We have now calculated the density and formation energy for 12 crystals that contain scandium, using PET-OMAD-S in UPET 0.3.1, and the results are collected in the table.

```
crystal        structure  density (g/cm³)  formation energy (eV/atom)
ScTaCd2As2          F222             9.01                     -0.1412
ScVAlAs           Pmn2_1             5.05                     -0.4598
Sc3PbC             Pm-3m             6.43                     -0.7581
La2Sc2Ga2InN7       Imm2             6.63                     -0.8081
Sc2GeTe2Se2         Pmm2             5.35                     -0.9863
YScAlGaN4           P2/m             5.28                     -1.1554
Sc3AlBN5              Cm             3.91                     -1.4326
Sc3GaN4           P6_3mc             4.28                     -1.5283
Y2Sc6AlInN10          P1             5.18                     -1.6786
YSc4Al2N7           C2/m             4.59                     -1.7204
MgSc4ZnS8          F-43m             3.03                     -1.7381
Sc4S3N             Pm-3m             3.88                     -1.8516
```

As a rough rule here, the higher the density, the higher the formation energy. A case that breaks the pattern is Sc2GeTe2Se2 next to ScVAlAs. Its density is higher, 5.35 g/cm³ compared with 5.05 g/cm³, and still its formation energy is lower, -0.9863 eV/atom compared with -0.4598 eV/atom. Of the crystals in the table, ScTaCd2As2 has the highest density, at 9.01 g/cm³, and MgSc4ZnS8 the lowest, at 3.03 g/cm³.